**Computed values: minimum direct gap, ionisation energy and electron affinity of films with (10-10) faces**

Here are 7 films with (10-10) faces. For each one the table gives the minimum direct gap, ionisation energy and electron affinity. These are calculated values, from PBE runs in GPAW. The calculations used structures already relaxed with a different method, PBEsol.

| crystal | crystal structure | film | minimum direct gap (eV) | ionisation energy (eV) | electron affinity (eV) |
|---|---|---|---|---|---|
| Sr2MgH6(10-10) | P-3m1 | 14.1 Å | 1.6 | 2.77 | 1.154 |
| Sc2AlN3(10-10) | P-3m1 | 10.7 Å | 1.0 | 3.90 | 2.947 |
| Ge(10-10) | P6_3/mmc | 3.5 Å, H-capped | 1.6 | 4.71 | 3.123 |
| ZnTe(10-10) | P6_422 | 6.2 Å | 1.5 | 4.70 | 3.645 |
| Ga3Sb2P(10-10) | – | 11 Å, P at the surface | 0.4 | 4.90 | 4.486 |
| InN(10-10) | wurtzite | 9.2 Å | 0.3 | 5.08 | 4.747 |
| WTeO6(10-10) | R-3 | 5.9 Å | 1.8 | 8.34 | 6.549 |

Compare the ionisation energy with the electron affinity. In most cases the crystal whose ionisation energy is higher also has the larger electron affinity. Ge(10-10) and ZnTe(10-10) break the pattern. With 4.71 eV against 4.70 eV, Ge(10-10) has the higher ionisation energy. Its electron affinity of 3.123 eV is smaller than the 3.645 eV of ZnTe(10-10). The highest ionisation energy belongs to WTeO6(10-10), with 8.34 eV. The lowest ionisation energy belongs to Sr2MgH6(10-10), with 2.77 eV.